Below are 13 films that contain titanium with their mean nearest-neighbour distance and surface energy, as calculated using LAMMPS 22 Jul 2025 with MEAM.

```
crystal          crystal structure    film  mean nearest-neighbour distance (Å)  surface energy (J/m²)
TiPd3(111)              Cu3Au type   4.5 Å                                2.733                   2.03
TiPt8(001)                  I4/mmm   7.9 Å                                2.725                   2.52
TiAl2N3(010)                  Pmmn   8.2 Å                                2.070                   1.68
Ti2Ni(111)            antifluorite  13.5 Å                                2.425                   2.41
TiAlNi2(110)               Heusler   8.2 Å                                2.468                   2.00
Ti3Pd5(110)                 P4/mmm  11.7 Å                                2.669                   2.01
TiCo(110)                CsCl type  12.5 Å                                2.498                   2.76
TiPt(100)                     Pmma  11.6 Å                                2.772                   2.52
TiAl2(010)                    Cmmm  18.2 Å                                2.840                   1.93
Ti2Pd3(001)                   Cmcm   4.6 Å                                2.729                   1.96
TiAl3Ni2(10-10)              P-3m1   7.2 Å                                2.491                   1.26
TiCo3(111)              Cu3Au type   8.2 Å                                2.459                   2.34
TiAl2Ni(100)                I4/mmm   4.3 Å                                2.634                   0.99
```

Across these crystals, surface energy shows no clear dependence on mean nearest-neighbour distance. Of all entries, TiCo(110) has the highest surface energy at 2.76 J/m², while TiAl2Ni(100) has the lowest at 0.99 J/m².